## Values of volume per atom, minimum direct gap and formation energy calculated for crystals that contain sodium

The table lists the calculated volume per atom, minimum direct gap and formation energy of 8 crystals that contain sodium. All values were obtained with WC in SIESTA.

| crystal | structure | volume per atom (Å³) | minimum direct gap (eV) | formation energy (eV/atom) |
|---|---|---|---|---|
| Na2O | Pn-3m | 20.8 | 0.7 | −1.07 |
| NaZr2BiO6 | P4/mmm | 13.9 | 2.4 | −2.63 |
| NaAgCl2 | P4/mmm | 20.8 | 3.4 | −1.33 |
| Na5LiS6 | Amm2 | 21.5 | 1.5 | −0.98 |
| NaTi2BiO6 | P4/mmm | 11.6 | 2.3 | −2.57 |
| CsNaSe | P4/nmm | 35.8 | 1.6 | −0.93 |
| Na2Mg2CS | P4mm | 18.4 | 0.8 | −0.26 |
| NaHf2BiO6 | P4/mmm | 13.5 | 2.5 | −2.73 |

- The minimum direct gap ranges from 0.7 eV for Na2O to 3.4 eV for NaAgCl2.
- The formation energies and minimum direct gaps in the table are broadly anticorrelated: crystals with a higher formation energy mostly show a smaller minimum direct gap.
- One deviation from the trend is found when NaAgCl2 is compared with NaZr2BiO6: with a higher formation energy (−1.33 eV/atom against −2.63 eV/atom), NaAgCl2 nevertheless has a minimum direct gap that is larger (3.4 eV against 2.4 eV).
- The minimum direct gap increases steadily in the series NaTi2BiO6 2.3 eV, NaZr2BiO6 2.4 eV, NaHf2BiO6 2.5 eV, where a single element is replaced by successively heavier members of its group.